Using GPAW with revPBE, we calculated the formation energy and mean nearest-neighbour distance of 16 crystals of three elements. Here are the numbers.

| crystal | formation energy (eV/atom) | mean nearest-neighbour distance (Å) |
|---|---|---|
| SiGeO4 (Cmmm) | -1.85 | 1.838 |
| Si3GeC2 (I-4m2) | 0.20 | 2.016 |
| MgNi3B (Pm-3m) | -0.26 | 2.107 |
| ScAuF4 (R-3m) | -2.47 | 2.204 |
| GaBAs2 (R3m) | 0.04 | 2.211 |
| NaAgO (P4/mmm) | -0.65 | 2.215 |
| MgTl2C2 (P-3m1) | 1.23 | 2.395 |
| BeAgAs (P6_3/mmc) | 0.08 | 2.484 |
| GaAl3As4 (P-43m) | -0.46 | 2.499 |
| Al6CuIr (P-6m2) | -0.28 | 2.522 |
| W2SiGe (P-6m2) | 0.09 | 2.546 |
| AgPtMo6 (Pm-3) | 0.14 | 2.576 |
| ScAuGe (P6_3mc) | -0.72 | 2.715 |
| Nb4Cu3Ir (P4/mmm) | -0.09 | 2.774 |
| Mg4SiGe (P4/mmm) | -0.21 | 2.782 |
| Cd2TeSe (R-3m) | -0.35 | 2.957 |

For this set of crystals, knowing the formation energy tells us little about the mean nearest-neighbour distance.